### Effective electron masses for a set of crystals of four elements

This table gives calculated effective electron masses for 12 crystals of four elements. The method is BLYP, and the calculations were done in SIESTA 5.4.2. Relaxation of the structures was done earlier, using PBEsol. No calculation lies behind the mean atomic mass. It follows directly from the formula.

| crystal | mean atomic mass (u) | electron mass (mₑ) |
|---|---|---|
| Li2NbBiO6 (R-3) | 41.2 | 0.71 |
| Li3La2YO6 (C2/m) | 40.3 | 0.55 |
| La2YAg3O6 (C2/m) | 65.5 | 0.68 |
| BaZrAl2O6 (P4/mmm) | 37.9 | 0.63 |
| La2ScAlO6 (I4/m) | 44.6 | 0.75 |
| KLaSn2O6 (P4/mmm) | 51.1 | 0.20 |
| CaHfCo2O6 (R32) | 43.2 | 2.88 |
| NaSn2BiO6 (Cmm2) | 56.5 | 0.29 |
| BaCaTi2O6 (Fm-3m) | 36.9 | 0.56 |
| ScAlInN3 (P3m1) | 38.1 | 0.29 |
| NaPb2BiO6 (P4mm) | 74.2 | 0.29 |
| BaHfAl2O6 (P4/mmm) | 46.6 | 0.56 |

No clear trend links the effective electron masses to the mean atomic masses in these data. Among these crystals, CaHfCo2O6 has the largest effective electron mass (2.88 mₑ) and KLaSn2O6 the smallest effective electron mass (0.20 mₑ).